## Table of minimum optical phonon frequency, elastic constant C33 and volume per atom for crystals that contain tantalum

This table gives calculated values of the minimum optical phonon frequency, elastic constant C33 and volume per atom for 7 crystals that contain tantalum. All values come from MACE-MPA-0 calculations run in MACE 0.3.16.

```
crystal    structure  min. optical phonon at Γ (cm⁻¹)  C33 (GPa)  volume per atom (Å³)
ZrTa            R-3m                            -37.8     153.05                 20.45
Ta3Mn3Sn2      P-6m2                             27.0     167.19                 17.26
TaCo2Ir       P4/mmm                            103.2     404.50                 13.23
TaNb4C2N3      P-6m2                             65.3     637.07                 11.25
Hf2TaNbC4     P4/mmm                            111.8     646.92                 11.89
Ta2NbN3          R32                            150.2     770.35                 10.91
TaW2N3         P-62m                            115.5     813.78                 10.12
```

In most cases, the crystals whose elastic constant C33 is higher are those whose volume per atom is smaller. Hf2TaNbC4 and TaNb4C2N3 go against this tendency. The elastic constant C33 is 646.92 GPa for Hf2TaNbC4 and 637.07 GPa for TaNb4C2N3, so it is higher for Hf2TaNbC4, but the volume per atom of Hf2TaNbC4 is larger: 11.89 Å³ compared with 11.25 Å³. The highest elastic constant C33 in the table belongs to TaW2N3 and the lowest elastic constant C33 to ZrTa. Frequencies listed with a minus sign are imaginary frequencies. When one appears, the structure is not stable in the form given here.